### Computed electron affinity, band gap and surface energy for films that contain oxygen

The table lists the electron affinity, band gap and surface energy of 18 films that contain oxygen, calculated with r2SCAN in the unnamed code.

| crystal | crystal structure | film | electron affinity (eV) | band gap (eV) | surface energy (J/m²) |
|---|---|---|---|---|---|
| SiGeO4(100) | C2/m | 4.4 Å | 6.2 | 0.5 | 2.0 |
| V2O5(100) | Pmmn | 5.3 Å | 5.8 | 2.8 | 0.4 |
| SnO2(0001) | P3_221 | 8.4 Å | 5.3 | 2.4 | 0.6 |
| Ba2SnPbO6(100) | I4/m | 8.9 Å | 5.3 | 0.9 | 1.1 |
| NbVO4(110) | I4_1md | 7.0 Å | 4.9 | 0.5 | 1.1 |
| ZnCd3O4(010) | C2/m | 6.6 Å | 4.9 | 0.2 | 1.4 |
| ZnO(110) | P4_2/mnm | 13.7 Å | 4.6 | 1.4 | 1.1 |
| Cu2O(111) | Pn-3m | 4.9 Å | 4.3 | 1.0 | 1.0 |
| Zr3HfO8(001) | Immm | 10.4 Å | 4.0 | 3.1 | 1.3 |
| ZrTiO4(110) | C2/m | 11.0 Å | 3.6 | 3.7 | 0.8 |
| MgCd2O3(11-20) | P3m1 | 3.5 Å | 3.6 | 2.1 | 0.8 |
| TeO2(100) | P4_12_12 | 12.1 Å | 2.6 | 3.4 | 0.5 |
| ThGeO4(001) | I4_1/a | 14.3 Å | 2.5 | 4.5 | 1.1 |
| Li2SiO3(110) | Cmc2_1 | 4.6 Å | 2.1 | 4.7 | 1.7 |
| KLaHf2O6(100) | I-42m | 11.4 Å | 1.9 | 4.3 | 1.3 |
| HfO2(100) | P4_2/nmc | 7.2 Å | 1.8 | 4.3 | 1.2 |
| MgGeO3(0001) | R-3 | 13.9 Å | 1.2 | 4.6 | 1.1 |
| BaSrO2(11-20) | R-3m | 3.8 Å | 0.9 | 2.3 | 0.7 |

A larger band gap mostly goes with a smaller electron affinity. V2O5(100) departs from this trend: its band gap of 2.8 eV exceeds the 1.0 eV of Cu2O(111), yet its electron affinity of 5.8 eV is larger than the 4.3 eV of Cu2O(111). Likewise, ZrTiO4(110) combines a larger band gap than BaSrO2(11-20) (3.7 eV vs. 2.3 eV) with a larger electron affinity (3.6 eV vs. 0.9 eV). The largest electron affinity belongs to SiGeO4(100) (6.2 eV), the smallest to BaSrO2(11-20) (0.9 eV).